A table of mean nearest-neighbour distance and work function for single layers

Each row is one of 11 single layers, and the columns give its mean nearest-neighbour distance and work function as calculated with WC using GPAW.

| crystal | mean nearest-neighbour distance (Å) | work function (eV) |
|---|---|---|
| Bi3Se4 | 2.89 | 4.63 |
| HfSnTe4 | 2.88 | 5.19 |
| HfSnSe4 | 2.68 | 5.81 |
| Nb3Se4 | 2.61 | 5.21 |
| TaWSe4 | 2.55 | 5.35 |
| NbWSe4 | 2.54 | 5.40 |
| VWSe4 | 2.49 | 5.38 |
| TaS2 | 2.46 | 5.96 |
| FeSe | 2.29 | 4.37 |
| FeS | 2.16 | 4.87 |
| NiO | 1.89 | 4.94 |

Among these crystals, FeSe has the smallest work function (4.37 eV) and TaS2 the largest (5.96 eV). In this table, work function and mean nearest-neighbour distance show no clear relation.